Survey of crystals that contain cobalt with respect to maximum instantaneous d-shell moments

Calculations with PBEsol+DMFT in w2dynamics were carried out for 13 crystals that contain cobalt. The table gives the resulting maximum instantaneous d-shell moments. Prior to these calculations, all structures were relaxed with PBEsol. The calculations assume a paramagnet at 600 K. Mean atomic masses are included for reference. They follow from the formula and are not outputs of the calculations.

\begin{tabular}{lrrr}
\hline
crystal & structure & mean atomic mass (u) & max. instantaneous moment of a d shell (μB) \\
\hline
Fe5Co & P-62m & 56.36 & 1.87 \\
FeCo2Ni & P2/m & 58.10 & 2.45 \\
CoNi & P4/nmm & 58.81 & 1.63 \\
Co4Ni & C2/m & 58.89 & 1.60 \\
VGaCo2 & P4/mmm & 59.63 & 1.90 \\
Fe2CoGe & F-43m & 60.81 & 2.68 \\
Co6NiPd & Pmm2 & 64.84 & 1.65 \\
Co3Mo & P6\_3/mmc & 68.19 & 1.77 \\
FeCo2Pd & P4/mmm & 70.03 & 2.70 \\
Mn2CdCo & F-43m & 70.30 & 3.57 \\
Mn4Co3Pt & P4/mmm & 73.95 & 3.69 \\
TaAlCoRu & P4mm & 91.98 & 1.45 \\
CoCuPdPt & Pmmm & 105.99 & 1.97 \\
\hline
\end{tabular}

For the crystals listed, the maximum instantaneous d-shell moment gives no reliable indication of the mean atomic mass. The maximum instantaneous d-shell moment ranges from 1.45 μB for TaAlCoRu to 3.69 μB for Mn4Co3Pt.